Crystals that contain calcium: calculated transverse speed of sound, refractive index, Poisson's ratio and longitudinal speed of sound

We calculated the transverse speed of sound, refractive index, Poisson's ratio and longitudinal speed of sound of 11 crystals that contain calcium with PBE in Quantum ESPRESSO. The results are collected in the table below.

| crystal | structure | transverse speed of sound (km/s) | long-wavelength refractive index | Poisson's ratio | longitudinal speed of sound (km/s) |
|---|---|---|---|---|---|
| CaO | rock salt | 4.7 | 1.94 | 0.215 | 7.9 |
| CaS | rock salt | 3.9 | 2.24 | 0.220 | 6.5 |
| CaF2 | fluorite | 3.5 | 1.51 | 0.289 | 6.4 |
| RbKCa2F6 | Fm-3m | 3.0 | 1.44 | 0.271 | 5.3 |
| Rb2CaMgF6 | Fm-3m | 3.0 | 1.47 | 0.256 | 5.2 |
| RbCaF3 | cubic perovskite | 2.8 | 1.46 | 0.266 | 5.0 |
| CaLiInF6 | P-31c | 2.7 | 1.48 | 0.297 | 4.9 |
| CaSe | rock salt | 2.9 | 2.37 | 0.225 | 4.9 |
| CsCaF3 | cubic perovskite | 2.6 | 1.52 | 0.261 | 4.5 |
| CaTe | rock salt | 2.4 | 2.58 | 0.238 | 4.0 |
| Ca3PI3 | Pm-3m | 2.3 | 2.41 | 0.239 | 3.9 |

When the crystals are compared by Poisson's ratio, those with a higher Poisson's ratio mostly have a lower refractive index. CaTe and CaO do not follow this tendency. CaTe has the higher Poisson's ratio (0.238 against 0.215), but its refractive index is higher (2.58 against 1.94).

Consider the series CaO 1.94, CaS 2.24, CaSe 2.37, CaTe 2.58. One element is replaced by the next one down the same group, and each time the refractive index increases. The 6 crystals that contain fluorine have a mean refractive index of 1.48. The mean for the other crystals is 2.31. This type of calculation does not establish that all of these crystals can be made, and some of them have never existed outside calculations.